Calculations with PET-MAD-S 1.6+D3(BJ), run in UPET, gave the volume per atom and lattice parameter b of 13 crystals of space group Pm, which are listed in the table.

```
crystal        volume per atom (Å³)   b (Å)
Bi3SbTe6                       34.5  4.3485
BiSb3Te6                       33.4  4.2831
BiSb3Te4Se2                    31.4  4.2273
In8Te2Se3S3                    29.8  4.0331
Bi2Sb2Te2Se3S                  29.2  4.1623
Cd3HgSe3S                      27.7  4.2827
Mg7CdTe2Se2S4                  25.9  4.1889
Mg4TeSeS2                      25.6  4.1763
Sn2Se3S                        25.3  3.7875
Mo4Se7S                        20.4  3.2886
WMoSe2S2                       19.1  3.2390
Mo4TeSeS6                      19.0  3.2205
W2SeS3                         18.6  3.2083
```

Bi3SbTe6 gave the largest lattice parameter b of all the crystals listed (4.3485 Å), and W2SeS3 gave the smallest lattice parameter b (3.2083 Å). A larger lattice parameter b tended to go with a larger volume per atom in this set. The tendency did not hold for Mg7CdTe2Se2S4 and In8Te2Se3S3. Although the lattice parameter b of Mg7CdTe2Se2S4 was larger (4.1889 Å, compared with 4.0331 Å), its volume per atom came out smaller (25.9 Å³, compared with 29.8 Å³). The 3 crystals that contain molybdenum had a mean lattice parameter b of 3.2494 Å, against 4.0698 Å for the remaining crystals.